The table below lists the density, elastic constant C13 and elastic constant C12 of 10 crystals of three elements, all calculated with PBE+D3 in CP2K.

```
crystal   structure  density (g/cm³)  C13 (GPa)  C12 (GPa)
LaLuO3         P3m1             8.20       78.7      145.1
SiSnC2       P6_3mc             5.33       49.6       84.0
Al2PN           R3m             2.73       56.6       69.6
GaAgSe2       I-42d             5.59       50.3       49.5
ZnSnN2        P-4m2             6.31       99.7       47.5
GaAgTe2       I-42d             5.84       40.0       39.0
Al2SbAs        P3m1             3.94       27.3       38.5
AlInBi2         R3m             6.46       22.8       27.1
GaInS2       P6_3mc             4.27       13.0       26.0
ZnHg2Te3      I-4m2             7.08       37.1       25.1
```

In this table, density and elastic constant C13 show no clear relation to each other. Of the crystals listed, 3 contain aluminium. Their mean density is 4.38 g/cm³, while the others have a mean of 6.09 g/cm³. Of all entries, LaLuO3 has the highest density at 8.20 g/cm³, and Al2PN has the lowest density at 2.73 g/cm³.